Table of crystals that contain oxygen with band gap and Debye temperature

The following table holds band gap and Debye temperature of 7 crystals that contain oxygen, as computed with PBEsol in VASP.

```
crystal             band gap (eV)  elastic Debye temperature (K)
BaCaZr2O6 (P4/mmm)           3.22                            519
Al2InCu3O6 (C2/m)            1.32                            505
HfO2 (Pca2_1)                4.33                            499
Rb2BiAsO6 (Fm-3m)            0.00                            480
SrCdO2 (P4/mmm)              0.00                            407
Ba2HfO4 (I4/mmm)             3.33                            377
K3NaSe2O6 (P-3)              4.28                            271
```

The Debye temperature is highest for BaCaZr2O6 (519 K) and lowest for K3NaSe2O6 (271 K). The Debye temperature does not follow the band gap in any clear way here. HfO2 and K3NaSe2O6 have nearly the same band gap (4.33 eV and 4.28 eV), but their Debye temperature differs clearly: 499 K against 271 K.